**Calculated minimum optical phonon frequency and lattice parameter a of crystals of the CdI2 type**

For 15 crystals of the CdI2 type, the minimum optical phonon frequency and lattice parameter a were calculated with EAM, using LAMMPS 22 Jul 2025, and are given below.

```
crystal  min. optical phonon at Γ (cm⁻¹)   a (Å)
Ta2Mo                              96.79  4.6030
TaMo2                             124.51  4.5236
W2Mo                              142.55  4.4805
WMo2                              158.52  4.4717
Al2Pb                              58.06  3.2882
Ag2Au                              53.66  2.8696
AuPd2                              58.81  2.8008
CoAg2                              69.47  2.7876
PdPt2                              65.49  2.7509
Al2Ni                             156.87  2.7339
Co2Ag                              81.68  2.6751
Ni2Pd                              83.91  2.6170
CoCu2                              94.38  2.5357
Co2Cu                             102.78  2.5189
FeNi2                             105.01  2.5033
```

The calculated lattice parameter a was largest for Ta2Mo (4.6030 Å) and smallest for FeNi2 (2.5033 Å). The minimum optical phonon frequencies did not follow the lattice parameters a in any clear way.